A table of elastic constant C44, shear modulus and elastic constant C13 for crystals that contain tin

Here we collect the elastic constant C44, shear modulus and elastic constant C13 of 10 crystals that contain tin. Every value was calculated with PET-MAD-S 1.6, using UPET 0.3.1.

| crystal | C44 (GPa) | shear modulus (GPa) | C13 (GPa) |
|---|---|---|---|
| Si8GeSnC10 (R3m) | 132.96 | 157.4 | 58 |
| Si4SnC5 (I-4m2) | 188.35 | 151.7 | 122 |
| Lu6ZnSnC2 (P4/mmm) | 64.92 | 69.7 | 45 |
| Ge7Sn (P3m1) | 28.59 | 32.9 | 26 |
| Cu3AuSn4 (P-3m1) | 35.90 | 28.4 | 54 |
| PtSnO2 (R-3m) | 14.58 | 26.5 | 131 |
| SiSn (P-3m1) | 24.07 | 25.8 | 36 |
| SnPb2TeS2 (P3m1) | 38.26 | 23.8 | 39 |
| Li2MgSn (P6_3/mmc) | 13.19 | 22.9 | 0 |
| Rb2SnPbI6 (P4/mmm) | 3.55 | 7.0 | 5 |

Of all the crystals in the table, Si8GeSnC10 has the highest shear modulus at 157.4 GPa, while Rb2SnPbI6 has the lowest shear modulus at 7.0 GPa. On the whole, crystals with a higher elastic constant C44 also have a higher shear modulus, though not every pair follows this. Not every crystal fits, though. SnPb2TeS2 has a higher elastic constant C44 than Ge7Sn (38.26 GPa against 28.59 GPa), yet a lower shear modulus (23.8 GPa against 32.9 GPa). Taking the 3 crystals that contain carbon on their own, their shear modulus averages 126.3 GPa. For the remaining crystals the mean is 23.9 GPa.